### Results for crystals with the half-Heusler structure: lattice parameter a and minimum optical phonon frequency

This table holds calculated values of lattice parameter a and minimum optical phonon frequency for 7 crystals with the half-Heusler structure. The calculations used LAK and were run in VASP 6.6.1.

```
crystal,a (Å),min. optical phonon at Γ (cm⁻¹)
BaHF,6.3025,193.5
HfPtSi,6.0985,179.5
TiPtGe,6.0004,210.1
HfNiGe,5.8805,190.3
HfNiSi,5.8020,240.1
NbNiSi,5.7185,244.9
TaNiSi,5.6850,229.4
```

As the minimum optical phonon frequency grows, the lattice parameter a tends to fall, though not in every case. Compare BaHF and HfPtSi: the minimum optical phonon frequency is 193.5 cm⁻¹ for BaHF and 179.5 cm⁻¹ for HfPtSi, while the lattice parameter a is 6.3025 Å and 6.0985 Å. Against the tendency, the lattice parameter a of BaHF is larger. Among the 4 crystals that contain nickel, the lattice parameter a averages 5.7715 Å. Outside this group the average is 6.1338 Å.